This table lists volume per atom and density for 17 crystals that contain vanadium, all calculated with CHGNet 0.3.0 in the chgnet package.

```
crystal    structure  volume per atom (Å³)  density (g/cm³)
Li2TaVO6         R-3                 10.34              5.5
VBO3            R-3c                  9.40              3.9
HfVO4           R-3m                 10.06              8.1
VAlRe2         F-43m                 14.30             13.1
TiV4Mo         F-43m                 14.43              6.7
VH2         fluorite                  6.15              4.8
V2CdO6          C2/m                 14.52              3.9
TaVCo4         F-43m                 12.06             10.7
V2MoO8          Cmm2                 13.65              3.6
TaNb2VO8         P-1                 12.15              6.2
Ta3VO8          P2/m                 12.20              8.2
V2ZnAl        P4/mmm                 14.07              5.7
VNi3          I4/mmm                 11.15              8.5
SrCaScVO6        I-4                 12.22              4.3
Sr2VO4        I4/mmm                 13.69              5.0
V2W3C2N3          Pm                  9.80             12.2
TaV3O10           P1                 11.41              5.1
```

Of all the crystals listed, V2CdO6 comes out with the largest volume per atom, 14.52 Å³, while VH2 has the smallest, 6.15 Å³. Between volume per atom and density there's no clear relation in this table. So the density in g/cm³ is 1.6605 times the mean atomic mass in u, divided by the volume per atom in Å³. VAlRe2 and V2CdO6 show that matching volume per atom doesn't mean matching density: 14.30 Å³ and 14.52 Å³ for volume per atom, but 13.1 g/cm³ and 3.9 g/cm³ for density.